Calculations with PBEsol in the unnamed code supply the net spin moment per atom and volume per atom of 6 crystals that contain copper, and the table collects the results.

| crystal | structure | net moment per atom (μB) | volume per atom (Å³) |
|---|---|---|---|
| Ba2CoCu2S2O2 | I4/mmm | 0.21 | 16.311 |
| LaYCo4Cu4As4 | Pm | 0.13 | 14.434 |
| LaGdCuO4 | I4mm | 1.00 | 13.229 |
| CoNiCu4 | R-3m | 0.25 | 13.155 |
| CoNi2Cu4Pt | P4/mmm | 0.33 | 11.510 |
| CuSO4 | Pmn2_1 | 0.09 | 10.990 |

Of all the crystals in the table, LaGdCuO4 has the largest net spin moment per atom, at 1.00 μB, whereas CuSO4 has the smallest net spin moment per atom, at 0.09 μB. No clear trend emerges when the net spin moment per atom is set against the volume per atom for the crystals listed here. Although LaGdCuO4 and CoNiCu4 hardly differ in volume per atom (13.229 Å³ and 13.155 Å³), they are clearly apart in net spin moment per atom, the values being 1.00 μB for LaGdCuO4 and 0.25 μB for CoNiCu4.